A comparison of density, bulk modulus and shear modulus across crystals that contain cadmium

For 9 crystals that contain cadmium, the density, bulk modulus and shear modulus were calculated with PBE using GPAW, and the results are gathered in the following table.

```
crystal             structure  density (g/cm³)  bulk modulus (GPa)  shear modulus (GPa)
Cd2Pt            antifluorite             10.4                  81                 15.1
CdFeCo2               Heusler              9.0                 151                 46.8
CdHgSeS                  P3m1              6.2                  47                 14.8
ZnCd2Se3                 P3m1              5.3                  48                 17.8
Li4ZnCd3As4             P-43m              5.0                  46                 29.8
Ga2CdSe4                  I-4              5.0                  32                 18.7
MgZn2CdO4                Amm2              4.9                 105                 29.2
KCdCl3       cubic perovskite              3.0                  31                 12.6
Na2Li4CdCl8            I4/mmm              2.5                  24                 12.2
```

On the whole, crystals with a higher bulk modulus also tend to have a higher density, although the tendency is not without exceptions. An exception can be seen in MgZn2CdO4 compared with CdHgSeS, since MgZn2CdO4 has a higher bulk modulus (105 GPa as opposed to 47 GPa) but a lower density (4.9 g/cm³ as opposed to 6.2 g/cm³). Of all the crystals listed, Cd2Pt shows the highest density (10.4 g/cm³), while the lowest density belongs to Na2Li4CdCl8 (2.5 g/cm³).

Calculations of this kind cannot show whether all of these crystals can actually be made, and some of them exist only on paper.